# Crystals of space group P6_3/mmc, formation energy, density and volume per atom from calculation

For 7 crystals of space group P6_3/mmc, formation energy, density and volume per atom were computed at the PBE level using VASP and are summarized in the table.

| crystal | formation energy (eV/atom) | density (g/cm³) | volume per atom (Å³) |
|---|---|---|---|
| InSiPb | 0.38 | 7.656 | 25.310 |
| LiMg2 | -0.04 | 1.419 | 21.674 |
| NaCuSn | -0.02 | 5.580 | 20.358 |
| ZrRe2 | -0.37 | 14.642 | 17.527 |
| Nb3AlC2 | -0.63 | 6.757 | 13.505 |
| Ti3SiC2 | -0.88 | 4.482 | 12.084 |
| Mn3Ir | -0.17 | 12.693 | 11.677 |

The data give no consistent trend linking density to volume per atom. Density equals the mean atomic mass divided by the volume per atom. With mass in u and volume in Å³, the quotient is multiplied by 1.6605 to give g/cm³.